# Calculated density, minimum optical phonon frequency and elastic constant C12: crystals that contain aluminium

Calculated density, minimum optical phonon frequency and elastic constant C12 are given here for 18 crystals that contain aluminium. The method is PET-OMAD-S, and the program is UPET.

| crystal | structure | density (g/cm³) | min. optical phonon at Γ (cm⁻¹) | C12 (GPa) |
|---|---|---|---|---|
| Al3InSb2As2 | P-4m2 | 4.487 | 53 | 21.4 |
| NaAlS2 | I-42d | 2.122 | 92 | 27.5 |
| Al2GaAsP2 | I-4m2 | 3.413 | 88 | 31.3 |
| AlGa2InAs4 | I-42m | 5.010 | 58 | 47.0 |
| AlAgHg2Se4 | I-42m | 6.712 | 21 | 48.7 |
| NbAl10W | R-3 | 4.872 | 129 | 50.0 |
| AlBP2 | R3m | 2.624 | 132 | 57.4 |
| Al2GaInP4 | P-42m | 3.497 | 68 | 60.7 |
| Al2NiCu | R3m | 5.613 | 72 | 89.8 |
| Ta3Nb3Al2 | R32 | 10.653 | 85 | 111.4 |
| TiTaNbAl5 | P4/mmm | 5.927 | 132 | 114.2 |
| NbAlC2 | P-6m2 | 5.584 | 202 | 115.2 |
| Y2Sc2AlN5 | R3m | 5.133 | 102 | 117.9 |
| AlPt | P2_13 | 12.799 | 90 | 131.5 |
| Al3Cu2Ir | P4/mmm | 8.484 | 104 | 144.2 |
| TaAlRu2 | P4/mmm | 11.870 | 144 | 156.2 |
| TiAlWMo | F-43m | 9.636 | 129 | 186.3 |
| AlAgRuW | F-43m | 11.677 | 103 | 212.9 |

Crystals with a higher density mostly have a higher elastic constant C12 as well. The rule has exceptions. The tendency fails for AlAgHg2Se4 and Y2Sc2AlN5. The density is 6.712 g/cm³ for AlAgHg2Se4 and 5.133 g/cm³ for Y2Sc2AlN5. The elastic constant C12 is 48.7 GPa for AlAgHg2Se4 and 117.9 GPa for Y2Sc2AlN5, so that of AlAgHg2Se4 is lower.

The comparison of Al3InSb2As2 with AlBP2 gives one more exception. The density is 4.487 g/cm³ for Al3InSb2As2 and 2.624 g/cm³ for AlBP2, so Al3InSb2As2 has the higher value. The elastic constant C12 is 21.4 GPa for Al3InSb2As2 and 57.4 GPa for AlBP2, which makes it lower for Al3InSb2As2. The mean density is 3.178 g/cm³ for crystals that contain phosphorus. There are 3 of them. The remaining crystals average 7.372 g/cm³.